Calculated maximum atomic spin moment, density and formation energy for crystals of space group Cmmm that contain iron

Below are maximum atomic spin moment, density and formation energy of 14 crystals of space group Cmmm that contain iron. All values come from PBEsol calculations in GPAW 26.7.0.

```
crystal   max. spin moment of an atom (μB)  density (g/cm³)  formation energy (eV/atom)
Mg3FeF8                              3.555              3.4                       −3.08
MgFeF4                               3.572              3.7                       −2.65
ZrFeH2                               0.447              7.2                       −0.33
FeSiGe                               1.054              6.7                       −0.27
Al3Fe5                               2.007              6.6                       −0.26
TaFe                                 1.617             13.8                        0.01
FeCo                                 2.559              8.6                        0.01
Fe4Co5Ni                             2.560              8.8                        0.03
FeCo3                                2.437              9.0                        0.03
Fe4Co5Pd                             2.587              9.0                        0.07
Fe4Co5Pt                             2.595             10.2                        0.07
FeW                                  1.881             14.8                        0.13
Fe2Sn                                1.711              9.1                        0.28
TlFe2                                2.300             11.8                        0.56
```

The highest formation energy is found for TlFe2 and the lowest formation energy for Mg3FeF8, at 0.56 eV/atom and −3.08 eV/atom. In most cases, the density increases as the formation energy does. Against this tendency, Fe4Co5Pd has a higher formation energy than TaFe (0.07 eV/atom against 0.01 eV/atom) and still a lower density (9.0 g/cm³ against 13.8 g/cm³).